# The density, formation energy and volume per atom of crystals that contain barium

Each of the 16 crystals that contain barium in the table has its density, formation energy and volume per atom from a calculation with PBEsol, run in VASP 6.6.1.

<table>
<tr><th>crystal</th><th>structure</th><th>density (g/cm³)</th><th>formation energy (eV/atom)</th><th>volume per atom (Å³)</th></tr>
<tr><td>Ba2VMoO6</td><td>P4/mmm</td><td>6.9</td><td>-2.709</td><td>12.39</td></tr>
<tr><td>Ba3HfAl2O8</td><td>Cm</td><td>7.0</td><td>-3.058</td><td>13.18</td></tr>
<tr><td>BaCaSn2O6</td><td>Imm2</td><td>6.3</td><td>-2.299</td><td>13.43</td></tr>
<tr><td>Ba2ZrGeO6</td><td>Amm2</td><td>6.6</td><td>-2.863</td><td>13.55</td></tr>
<tr><td>Ba4ZrHfTi2O12</td><td>I4/mmm</td><td>6.8</td><td>-3.352</td><td>13.57</td></tr>
<tr><td>Ba2ZrTaO6</td><td>P4/mmm</td><td>7.6</td><td>-3.217</td><td>14.06</td></tr>
<tr><td>Ba2ScBiO6</td><td>R-3</td><td>7.1</td><td>-2.557</td><td>14.56</td></tr>
<tr><td>BaZr2SnO6</td><td>Pmm2</td><td>6.1</td><td>-2.960</td><td>14.58</td></tr>
<tr><td>BaSrTe2O6</td><td>Pm</td><td>5.6</td><td>-2.018</td><td>17.15</td></tr>
<tr><td>Ba2LaAu3O6</td><td>P4/mmm</td><td>8.7</td><td>-1.615</td><td>17.59</td></tr>
<tr><td>BaZrAl8</td><td>C2/m</td><td>3.6</td><td>-0.141</td><td>20.40</td></tr>
<tr><td>BaSrSi4</td><td>P2/m</td><td>3.9</td><td>-0.404</td><td>23.80</td></tr>
<tr><td>BaMgPCl</td><td>P4/nmm</td><td>3.5</td><td>-1.299</td><td>27.04</td></tr>
<tr><td>Ba4Ge2Te3Se4S</td><td>Pm</td><td>5.3</td><td>-1.269</td><td>31.83</td></tr>
<tr><td>RbBaInP2</td><td>P-4m2</td><td>3.4</td><td>-0.290</td><td>39.03</td></tr>
<tr><td>Ba3SbAs</td><td>Pm-3m</td><td>4.4</td><td>-0.779</td><td>45.85</td></tr>
</table>

As a rule, though not without exceptions, a higher formation energy goes with a larger volume per atom in this table. The tendency does not hold for Ba2VMoO6 and Ba4ZrHfTi2O12. The formation energy of Ba2VMoO6 is higher (-2.709 eV/atom against -3.352 eV/atom), but its volume per atom is smaller (12.39 Å³ against 13.57 Å³). BaZrAl8 has the highest formation energy in the table, -0.141 eV/atom, and Ba4ZrHfTi2O12 has the lowest, at -3.352 eV/atom.